This table lists 10 crystals of three elements. For each one it gives the effective hole mass and minimum direct gap. All values were calculated with GLLB-SC in GPAW 26.7.0. Structures first, then these numbers. The structures were relaxed with r2SCAN.

| crystal | structure | hole mass (mₑ) | minimum direct gap (eV) |
|---|---|---|---|
| Si2GeO6 | C2/c | 2.445 | 6.6 |
| Sr2ZrO4 | I4/mmm | 1.995 | 6.3 |
| CdHg5S6 | P1 | 1.487 | 2.4 |
| V2ZnO6 | C2/m | 1.474 | 3.6 |
| SnPbO3 | P4mm | 1.100 | 4.2 |
| K3Cu3As2 | R-3m | 0.982 | 3.0 |
| In2Sn2O7 | Fd-3m | 0.834 | 2.1 |
| Sc2GaN3 | I4/mmm | 0.433 | 2.0 |
| YTlS2 | R-3m | 0.384 | 3.9 |
| InAlSb2 | P3m1 | 0.134 | 0.9 |

Which crystal has the largest minimum direct gap? That's Si2GeO6, at 6.6 eV. The smallest belongs to InAlSb2, at 0.9 eV. Now compare the effective hole mass with the minimum direct gap. A larger effective hole mass mostly comes with a larger minimum direct gap. The trend isn't perfect. Compare CdHg5S6 with YTlS2. Effective hole mass: 1.487 mₑ and 0.384 mₑ. Minimum direct gap: 2.4 eV and 3.9 eV. So CdHg5S6 has the larger effective hole mass, but its minimum direct gap is smaller. Now group them. Crystals that contain oxygen: 5 of them, mean minimum direct gap 4.6 eV. All the others: mean minimum direct gap 2.4 eV.